## Table of substitution energy and distance to the site's neighbours for indium-doped crystals

Below are the substitution energy and distance to the site's neighbours for 9 indium-doped crystals. I computed every value with r2SCAN+D4 in the unnamed plane-wave code.

```
crystal     crystal structure                      defect  substitution energy (eV)  mean distance to neighbours (Å)
Sr2Cu3O5                 Cmmm  In-doped, cell of 40 atoms                     -0.90                           2.0644
SiC                    P6_3mc  In-doped, cell of 32 atoms                      4.54                           2.1146
ZnSiN2                 Pna2_1  In-doped, cell of 32 atoms                      3.20                           2.2096
SiS2                    I-42d  In-doped, cell of 48 atoms                      1.89                           2.4469
AlGaBAs3                 P3m1  In-doped, cell of 54 atoms                      0.73                           2.5320
Cs2TeCl6                Fm-3m  In-doped, cell of 36 atoms                     -1.56                           2.5349
Zn3Cd2Se4S                R3m  In-doped, cell of 40 atoms                      1.24                           2.6014
Zn7TeSe2S4                R3m  In-doped, cell of 42 atoms                      1.91                           2.6978
LiAl                    Fd-3m  In-doped, cell of 32 atoms                      1.32                           2.8136
```

In-doped SiC has the highest substitution energy in the table (4.54 eV), and In-doped Cs2TeCl6 has the lowest substitution energy (-1.56 eV). Sorting by the distance to the site's neighbours does not bring the substitution energy into any recognisable order. Averaged over the 3 crystals that contain silicon, the substitution energy is 3.21 eV. For the rest it is 0.46 eV. All defects are neutral, and the energies are for atoms exchanged with the pure elements.